The table below lists the mean nearest-neighbour distance, electron affinity and ionisation energy of 8 films with (11-20) faces, as calculated with r2SCAN in the unnamed plane-wave code.

```
crystal          crystal structure    film  mean nearest-neighbour distance (Å)  electron affinity (eV)  ionisation energy (eV)
ZnSiO3(11-20)                  R-3   4.8 Å                                 1.76                    3.75                   7.175
ScInN2(11-20)                 R-3m  11.5 Å                                 2.19                    3.56                   4.206
Al5As3P2(11-20)                R3m   8.0 Å                                 2.38                    4.18                   5.779
GaInAs2(11-20)                P3m1   4.1 Å                                 2.47                    3.59                   5.674
BaSrO2(11-20)                 R-3m   9.6 Å                                 2.50                    0.96                   2.883
ZnInAsTe(11-20)                R3m   6.4 Å                                 2.52                    4.23                   5.279
MgTe(11-20)              NiAs type  12.5 Å                                 2.87                    3.82                   5.954
BaAgBi(11-20)             P6_3/mmc   4.9 Å                                 2.98                    2.73                   3.739
```

- The largest electron affinity in the table belongs to ZnInAsTe(11-20) (4.23 eV), the smallest to BaSrO2(11-20) (0.96 eV).
- The table shows a tendency for ionisation energy and electron affinity to increase together, though not without exceptions.
- One departure from the trend concerns ZnSiO3(11-20) and ZnInAsTe(11-20). With an ionisation energy of 7.175 eV, ZnSiO3(11-20) lies above ZnInAsTe(11-20) at 5.279 eV, but its electron affinity, 3.75 eV, is smaller than that of ZnInAsTe(11-20), 4.23 eV.